# Computed distance to the site's neighbours and change in volume per atom for point defects in crystals that contain niobium

Table 1 lists the distance to the site's neighbours and change in volume per atom of 10 point defects in crystals that contain niobium, calculated at the PET-MAD-S 1.6 level with UPET 0.3.1.

```
crystal     crystal structure                      defect  mean distance to neighbours (Å)  change in volume (%)
Ti3NbAl2C2               P3m1  Zr-doped, cell of 32 atoms                             2.26                  1.33
TaNbVC3                  P3m1  Mo-doped, cell of 24 atoms                             2.18                  1.15
NbS                 NiAs type  Cl-doped, cell of 36 atoms                             2.75                  0.94
Hf5NbC2N4               P-3m1                    6.67% Zr                             2.31                  0.25
NbAlRu2               Heusler  Ge-doped, cell of 32 atoms                             2.67                  0.11
NbMo2                    Fmmm                    12.5% Ta                             2.80                 -0.08
Nb3Ge                   Pm-3n  As-doped, cell of 32 atoms                             2.88                 -0.24
TaNbP2                   Imm2                      20% Ti                             2.52                 -0.35
TaNbAl6                P4/mmm                    16.7% Zn                             2.80                 -0.36
Nb                        bcc                    3.12% As                             2.84                 -0.72
```

At 1.33 %, the change in volume per atom of Zr-doped Ti3NbAl2C2 is the largest in the table. That of Nb with 3.12% As, -0.72 %, is the smallest. Across the table, distance to the site's neighbours and change in volume per atom broadly move in opposite directions. Exceptions do occur. Cl-doped NbS has a larger distance to the site's neighbours than TaNbP2 with 20% Ti (2.75 Å against 2.52 Å), yet its change in volume per atom is larger (0.94 % against -0.35 %). In As-doped Nb3Ge and TaNbAl6 with 16.7% Zn we find one more exception: As-doped Nb3Ge has the larger distance to the site's neighbours (2.88 Å vs. 2.80 Å), while its change in volume per atom is larger (-0.24 % vs. -0.36 %).